### Net spin moments per atom of crystals that contain vanadium

The values in the following table are the net spin moments per atom of 12 crystals that contain vanadium. I obtained them from PBE calculations carried out in SIESTA. Before these calculations I relaxed the crystal structures with a different method, PBEsol. The mean atomic mass in the table is not a result of the calculations. It follows directly from the formula.

```
crystal,mean atomic mass (u),net moment per atom (μB)
Ti3VO8 (C222),27,0.08
TiNb2VO8 (Cmm2),34,0.24
VCoAsO6 (Cc),31,0.33
ZrVCN (P3m1),42,0.13
VBe12 (I4/mmm),12,0.04
VAsBr (Cmmm),69,0.00
HfVO4 (Cmmm),49,0.17
Zr2TaVC2N2 (Pm),58,0.10
V2MnO4 (spinel),32,1.26
TiVO4 (Pc),27,0.17
Hf2TiVO8 (C2/m),49,0.08
Zr4TaV3C4N4 (P3m1),50,0.12
```

Between mean atomic mass and net spin moment per atom there is no evident link in these data. Of the crystals listed, V2MnO4 has the largest net spin moment per atom, 1.26 μB, and VAsBr the smallest, 0.00 μB.